Below are 9 crystals that contain lithium with their Young's modulus, Poisson's ratio, maximum zone-centre phonon frequency without LO shift and minimum optical phonon frequency, all computed with MACE-MPA-0 using MACE.

```
crystal              Young's modulus (GPa)  Poisson's ratio  max. phonon at Γ, no LO shift (cm⁻¹)  min. optical phonon at Γ (cm⁻¹)
CsLiTa2O6 (Fm-3m)                   272.92           0.2443                                   838                          -221.78
RbLiTa2O6 (Pmm2)                    188.58           0.2473                                   826                            71.96
Li2GaInO4 (P2/m)                    149.18           0.2672                                   539                            28.87
LiGeNO (Pca2_1)                     141.44           0.2145                                   756                           144.19
LiBiO3 (R3c)                        124.86           0.2410                                   617                           114.39
Li2Sc2SiGe3O12 (P1)                 113.17           0.3140                                   929                            74.93
CsLiTa2O6 (R3m)                      83.51           0.3734                                   845                           102.20
Li2BiPO6 (R3)                        67.33           0.3147                                   657                           107.76
Li2NbVO6 (Amm2)                      46.76           0.3731                                   891                            83.59
```

A higher Young's modulus generally goes with a lower Poisson's ratio here, though not in every case. The tendency fails for CsLiTa2O6 (Fm-3m) compared with LiGeNO. Its Young's modulus is higher (272.92 GPa against 141.44 GPa), but its Poisson's ratio is higher (0.2443 against 0.2145). The 3 crystals that contain tantalum have a mean Young's modulus of 181.67 GPa, the others one of 107.12 GPa. The Young's modulus ranges from 46.76 GPa for Li2NbVO6 to 272.92 GPa for CsLiTa2O6 (Fm-3m).

The phonon table gives imaginary frequencies with a minus sign. Their presence means that the structure is not stable in this form.